## Computed maximum shift of a host atom, outward shift of the neighbours and maximum gap near the Fermi level for antimony vacancies in crystals that contain selenium

The table below lists the calculated maximum shift of a host atom, outward shift of the neighbours and maximum gap near the Fermi level of 8 antimony vacancies in crystals that contain selenium. All values were obtained with PBE+D3(BJ) in VASP.

```
crystal	crystal structure	defect	max. shift of a host atom (Å)	mean outward shift of neighbours (Å)	max. gap near the Fermi level (eV)
Sb4Te5Se	R-3m	Sb vacancy (next to 3 Se and 3 Te), cell of 29 atoms	0.155	-0.02	0.29
Sb2TeSe2	R-3m	Sb vacancy, cell of 34 atoms	0.173	-0.02	0.41
Sb2TeSe	P3m1	Sb vacancy (site 1 of 6), cell of 35 atoms	0.182	0.07	0.21
BiSb3Te5Se	Cm	Sb vacancy (site 2 of 3), cell of 29 atoms	0.183	-0.01	0.31
Bi2Sb2Te5Se	R3m	Sb vacancy (next to 3 Se and 3 Te), cell of 29 atoms	0.188	0.06	0.46
Sb2As2Te3Se3	R3m	Sb vacancy (site 1 of 2), cell of 29 atoms	0.323	-0.15	0.32
Sb4Se3SI4	Pm	Sb vacancy (site 2 of 4), cell of 23 atoms	2.040	-0.47	0.93
Sb2SeSI2	Pmn2_1	Sb vacancy (5-fold site), cell of 23 atoms	2.200	-0.56	0.66
```

In general, the maximum gap near the Fermi level is smaller where the outward shift of the neighbours is larger, although the trend is not strict. The trend does not hold for the Sb vacancy in Bi2Sb2Te5Se and the Sb vacancy in Sb4Te5Se. Although the outward shift of the neighbours of the Sb vacancy in Bi2Sb2Te5Se, 0.06 Å, is larger than that of the Sb vacancy in Sb4Te5Se, -0.02 Å, its maximum gap near the Fermi level is larger, at 0.46 eV against 0.29 eV.